## Point defects in crystals that contain chlorine compared by change in volume per atom and maximum gap near the Fermi level

Using PBE in VASP, we computed the change in volume per atom and maximum gap near the Fermi level of 10 point defects in crystals that contain chlorine. The table summarizes what came out.

```
crystal    crystal structure                      defect  change in volume (%)  max. gap near the Fermi level (eV)
K2PdCl6                Fm-3m                     16.7% S                -1.261                                0.21
NaCl               rock salt  Se-doped, cell of 32 atoms                 1.727                                3.63
Sr2NCl                  R-3m                       25% O                -2.206                                1.72
CuCl             zinc blende  Te-doped, cell of 32 atoms                 2.530                                0.62
YBi2ClO4              P4/mmm  Cd-doped, cell of 32 atoms                -0.193                                1.74
AgCl               rock salt                     6.25% S                 0.905                                0.83
Cs2GeCl6               Fm-3m  Al-doped, cell of 36 atoms                -0.214                                2.90
Ag2BrCl                 Imma  Cd-doped, cell of 32 atoms                 2.394                                0.68
FePCl                 Pmn2_1                     12.5% S                -2.839                                0.32
FeH4Cl2O2               C2/m                       25% N                 0.047                                0.23
```

The largest change in volume per atom in the table belongs to Te-doped CuCl, and the smallest change in volume per atom belongs to FePCl with 12.5% S. Knowing the maximum gap near the Fermi level of a crystal in this set does not tell you much about its change in volume per atom.